Below are AM05 values of mean nearest-neighbour distance and longitudinal speed of sound for 6 crystals of space group I-4, obtained with SIESTA.

| crystal | mean nearest-neighbour distance (Å) | longitudinal speed of sound (km/s) |
|---|---|---|
| BAsO4 | 1.52 | 5.46 |
| NaGa2AgTe4 | 2.71 | 3.06 |
| CaIn2Te4 | 2.86 | 2.41 |
| Ga2CdO4 | 1.91 | 4.43 |
| BBiO4 | 1.58 | 2.93 |
| Ga2CdS4 | 2.34 | 4.13 |

A larger mean nearest-neighbour distance tends to go with a lower longitudinal speed of sound. Ga2CdS4 and BBiO4 run against this trend. The mean nearest-neighbour distance of Ga2CdS4 is larger (2.34 Å against 1.58 Å), but its longitudinal speed of sound is higher (4.13 km/s against 2.93 km/s). CaIn2Te4 has the largest mean nearest-neighbour distance (2.86 Å), BAsO4 the smallest (1.52 Å).